The formation energy and net spin moment per atom of selected crystals of space group Cm that contain silicon, as calculated

This data set lists the formation energy and net spin moment per atom of 8 crystals of space group Cm that contain silicon, all calculated with PBE in VASP.

| crystal | formation energy (eV/atom) | net moment per atom (μB) |
|---|---|---|
| MnAuSi | -0.020 | 0.36 |
| Cr8Si13Ge | -0.181 | 0.07 |
| Co5Ru3Si8 | -0.520 | 0.05 |
| HfVSi8C10 | -0.114 | 0.05 |
| Co5Ir3Si8 | -0.583 | 0.03 |
| VRe7Si13Ge | -0.335 | 0.03 |
| V5W5Si6 | -0.393 | 0.00 |
| MnSiCO | -0.852 | 0.00 |

- As a rule, though not without exceptions, the crystals whose net spin moment per atom is larger are also those whose formation energy is higher.
- An example that runs the other way is Co5Ru3Si8, whose net spin moment per atom of 0.05 μB is larger than the 0.03 μB of VRe7Si13Ge, while its formation energy, -0.520 eV/atom, is lower than the -0.335 eV/atom found for VRe7Si13Ge.
- A further exception is Co5Ir3Si8, which has a larger net spin moment per atom than V5W5Si6 (0.03 μB against 0.00 μB), yet its formation energy, at -0.583 eV/atom, is lower than that of V5W5Si6, which is -0.393 eV/atom.